Work function and density of states near the Fermi level of films that contain calcium

This table holds 7 films that contain calcium. For each one it gives the work function and density of states near the Fermi level, as calculated with LDA in VASP 6.6.1. The structures used here come from an earlier relaxation with r2SCAN.

| crystal | crystal structure | film | work function (eV) | DOS within 0.2 eV of the Fermi level (states/eV per atom) |
|---|---|---|---|---|
| CaPd2Ge2(100) | I4/mmm | 4.3 Å | 4.3 | 0.725 |
| CaBi2(001) | Cmcm | 11.3 Å | 4.1 | 0.686 |
| CaSiGe(11-20) | R3m | 5.8 Å | 3.8 | 0.792 |
| Ca2GeSn(010) | Amm2 | 9.3 Å | 3.6 | 0.654 |
| CaNiGe(100) | P4/nmm | 6.2 Å | 3.4 | 0.692 |
| CaN2(100) | I4/mmm | 8.9 Å | 2.9 | 0.574 |
| Ca2N(11-20) | R-3m | 8.9 Å | 2.5 | 0.356 |

As a rule, the work function is larger where the density of states near the Fermi level is higher. The rule does not always hold. Among the departures from this tendency is CaSiGe(11-20). Its density of states near the Fermi level of 0.792 states/eV per atom exceeds the 0.725 states/eV per atom of CaPd2Ge2(100), whereas its work function (3.8 eV) is smaller than the 4.3 eV found for CaPd2Ge2(100). Of all crystals here, CaSiGe(11-20) has the highest density of states near the Fermi level. Its value is 0.792 states/eV per atom. The lowest density of states near the Fermi level belongs to Ca2N(11-20), with 0.356 states/eV per atom.